Calculated lattice parameter a, Debye temperature, minimum optical phonon frequency and formation energy for crystals with the cubic Laves structure

Below you find the lattice parameter a, Debye temperature, minimum optical phonon frequency and formation energy for 16 crystals with the cubic Laves structure. The numbers are calculated values. We used PET-OMat-S in UPET.

| crystal | a (Å) | elastic Debye temperature (K) | min. optical phonon at Γ (cm⁻¹) | formation energy (eV/atom) |
|---|---|---|---|---|
| SrCo2 | 7.4612 | 205 | -62.74 | 0.38 |
| Ti2Ta | 7.4714 | 158 | -97.33 | 0.19 |
| NaCu2 | 7.2185 | 307 | 118.51 | 0.09 |
| SrLi2 | 9.1841 | 122 | 87.25 | 0.01 |
| ZrCd2 | 8.0423 | 266 | 23.17 | -0.03 |
| HfZn2 | 7.3469 | 325 | 99.83 | -0.22 |
| SrAl2 | 8.2836 | 420 | 128.28 | -0.27 |
| ZrZn2 | 7.4104 | 356 | 101.33 | -0.30 |
| HfCo2 | 6.8614 | 341 | 114.48 | -0.38 |
| HfAl2 | 7.4650 | 429 | 109.53 | -0.44 |
| HfNi2 | 6.9026 | 337 | 82.49 | -0.48 |
| ScAl2 | 7.5880 | 609 | 164.61 | -0.50 |
| ZrAl2 | 7.5244 | 543 | 152.51 | -0.53 |
| YAl2 | 7.8769 | 478 | 151.86 | -0.55 |
| HfIr2 | 7.3979 | 293 | -93.44 | -0.67 |
| CaPd2 | 7.7398 | 276 | 64.43 | -0.71 |

In most cases a higher Debye temperature goes with a higher minimum optical phonon frequency. The tendency does not always hold. For HfIr2 the Debye temperature is 293 K, for SrLi2 it is 122 K. The minimum optical phonon frequency of HfIr2 is -93.44 cm⁻¹, which is lower than the 87.25 cm⁻¹ of SrLi2. The same happens with ZrZn2 and NaCu2. ZrZn2 has a higher Debye temperature than NaCu2 (356 K vs. 307 K). But the minimum optical phonon frequency of ZrZn2 is lower: 101.33 cm⁻¹ vs. 118.51 cm⁻¹. Among the crystals that contain aluminium, 5 in all, the mean Debye temperature is 496 K. Among the others it is 271 K. In the phonon table, watch for negative numbers. Each one stands for an imaginary frequency. If any appear, the structure is not stable in this form.